This table collects calculated volume per atom, net spin moment per atom, density and formation energy for 7 crystals that contain bromine, obtained with rev-vdW-DF2 as implemented in VASP.

| crystal | structure | volume per atom (Å³) | net moment per atom (μB) | density (g/cm³) | formation energy (eV/atom) |
|---|---|---|---|---|---|
| RuAsBr | P-6m2 | 20.52 | 0.551 | 6.90 | 0.091 |
| MnSnBr2O2 | Pmm2 | 20.14 | 0.000 | 5.02 | -1.292 |
| Cr2PIBr2 | Pmm2 | 24.41 | 1.000 | 4.78 | -0.425 |
| VFeBr6 | R3 | 26.38 | 0.757 | 4.61 | -0.902 |
| CrFeBr6 | R3 | 26.67 | 1.000 | 4.57 | -0.835 |
| CrFeBr3F3 | R3 | 20.21 | 0.250 | 4.15 | -1.547 |
| Ni2BrCl3 | C2/m | 20.55 | 0.667 | 4.09 | -0.715 |

Among these crystals, the largest volume per atom belongs to CrFeBr6, at 26.67 Å³, and the smallest to MnSnBr2O2, at 20.14 Å³. On the whole, the volume per atom follows the net spin moment per atom, with a larger net spin moment per atom usually accompanied by a larger volume per atom.

For Cr2PIBr2 and VFeBr6, the tendency is reversed. Although Cr2PIBr2 has the larger net spin moment per atom (1.000 μB against 0.757 μB), its volume per atom of 24.41 Å³ is smaller than that of VFeBr6, 26.38 Å³. Averaged over the 3 crystals that contain iron, the volume per atom is 24.42 Å³, compared with 21.41 Å³ for the rest.